In VASP, we ran r2SCAN calculations on 7 crystals that contain arsenic. The table holds the resulting minimum direct gap and effective hole mass. For the structure relaxation, rev-vdW-DF2 was used, which is not the method behind the values shown here.

| crystal | structure | minimum direct gap (eV) | hole mass (mₑ) |
|---|---|---|---|
| HgAsI2N | Amm2 | 1.548 | 0.8 |
| AlInAsCl | R3m | 1.716 | 0.8 |
| Ga2B2AsN3 | P-6m2 | 0.891 | 0.2 |
| AsS | C2/c | 1.779 | 0.7 |
| Al2B2AsN3 | P-6m2 | 0.819 | 0.2 |
| ScInAsCl | R3m | 1.731 | 1.2 |
| GaInAsCl | R3m | 1.497 | 0.3 |

The minimum direct gap ranges from 0.819 eV for Al2B2AsN3 to 1.779 eV for AsS. On the whole, the minimum direct gap rises with the effective hole mass: where the effective hole mass is larger, the minimum direct gap is mostly larger too. One exception is HgAsI2N, whose effective hole mass of 0.8 mₑ is larger than the 0.7 mₑ of AsS, whilst its minimum direct gap, 1.548 eV, is smaller than 1.779 eV. Averaged over the 3 crystals that contain nitrogen, the minimum direct gap comes to 1.086 eV. The other crystals average 1.681 eV.